Listed here are 6 crystals of space group P-62m with their formation energy and lattice parameter a, calculated at the PBE level using SIESTA.

```
crystal	formation energy (eV/atom)	a (Å)
TiO	-2.629	5.0260
Ta2NbN3	-1.404	5.2387
Lu3Te3N	-1.278	7.4389
Sc3Te3N	-1.271	7.2324
LaRhSn	-0.848	7.5852
Hf6FeSb2	-0.408	7.7745
```

Where one crystal has a larger lattice parameter a than another, its formation energy is in most cases higher too. Compared with Sc3Te3N, Lu3Te3N has a larger lattice parameter a, 7.4389 Å against 7.2324 Å. Its formation energy, however, is lower: −1.278 eV/atom for Lu3Te3N and −1.271 eV/atom for Sc3Te3N. At −0.408 eV/atom, the formation energy of Hf6FeSb2 is the highest in the set. The lowest formation energy belongs to TiO, with −2.629 eV/atom.